Calculations with r2SCAN+D3(BJ) in VASP 6.6.1 gave the outward shift of the neighbours, defect formation energy and maximum shift of a host atom of 8 point defects in crystals that contain antimony. The table shows the results.

\begin{tabular}{lrrrrr}
\hline
crystal & crystal structure & defect & mean outward shift of neighbours (Å) & defect formation energy (eV) & max. shift of a host atom (Å) \\
\hline
Sb4Te3Se3 & P1 & Te-on-Se antisite (site 2 of 3), cell of 30 atoms & 0.04 & 0.17 & 0.089 \\
Bi2Sb2Te3S3 & R3m & Te-on-S antisite (site 3 of 3), cell of 30 atoms & 0.11 & 0.34 & 0.128 \\
SbS & P-3m1 & Sb-on-S antisite (site 3 of 3), cell of 36 atoms & 0.06 & 1.07 & 0.237 \\
Sb8Se5S7 & Pm & Se vacancy (site 3 of 5), cell of 39 atoms & -0.22 & 1.60 & 0.781 \\
BiSb3Te3Se3 & R3m & Te vacancy (site 3 of 3), cell of 29 atoms & -0.12 & 1.72 & 0.370 \\
ScSb3Te2Se4 & R3m & Sb vacancy (site 2 of 3), cell of 29 atoms & -0.07 & 1.89 & 0.192 \\
BiSb5Te5S4 & Cm & Sb vacancy (site 3 of 5), cell of 29 atoms & -0.02 & 1.94 & 0.755 \\
SbOF & Pnma & O vacancy, cell of 23 atoms & -0.07 & 4.35 & 0.332 \\
\hline
\end{tabular}

The maximum shift of a host atom tends to fall as the outward shift of the neighbours rises. When the outward shift of the neighbours is larger, the maximum shift of a host atom is mostly smaller. The Sb vacancy in BiSb5Te5S4 and the Sb vacancy in ScSb3Te2Se4 go against this trend. The Sb vacancy in BiSb5Te5S4 has the larger outward shift of the neighbours of the two, -0.02 Å against -0.07 Å. Yet its maximum shift of a host atom is larger: 0.755 Å against 0.192 Å.

The 4 crystals that contain sulfur have a mean maximum shift of a host atom of 0.475 Å. The others have a mean of 0.246 Å. In this table, the maximum shift of a host atom of the Se vacancy in Sb8Se5S7 is the largest, at 0.781 Å. That of the Te-on-Se antisite in Sb4Te3Se3 is the smallest, at 0.089 Å.